Calculated birefringence, transverse speed of sound and linear thermal expansion coefficient at 300 K of crystals of space group P-4m2

This section turns to 8 crystals of space group P-4m2, whose birefringence, transverse speed of sound and linear thermal expansion coefficient at 300 K were computed with PBEsol as implemented in VASP 6.6.1 and are listed in the table that follows.

```
crystal  birefringence, extraordinary less ordinary index  transverse speed of sound (km/s)  linear thermal expansion at 300 K (×10⁻⁶/K)
ZnBeTe2                                            0.0108                             2.357                                         7.92
ZnBeSe2                                            0.0176                             2.775                                         7.36
Be2SeS                                             0.0006                             4.146                                         6.41
GaBN2                                              0.0713                             5.769                                         3.62
GaAlN2                                            −0.0044                             4.861                                         3.42
ScAlN2                                             0.0374                             4.148                                         3.29
SiSnC2                                             0.0412                             4.711                                         3.29
GaAl3N4                                           −0.0007                             5.365                                         3.28
```

The transverse speed of sound offers little guidance as to the birefringence here, since the two show no clear connection across the table. Within this set, GaBN2 has the highest birefringence, at 0.0713, whereas GaAlN2 has the lowest birefringence, at -0.0044.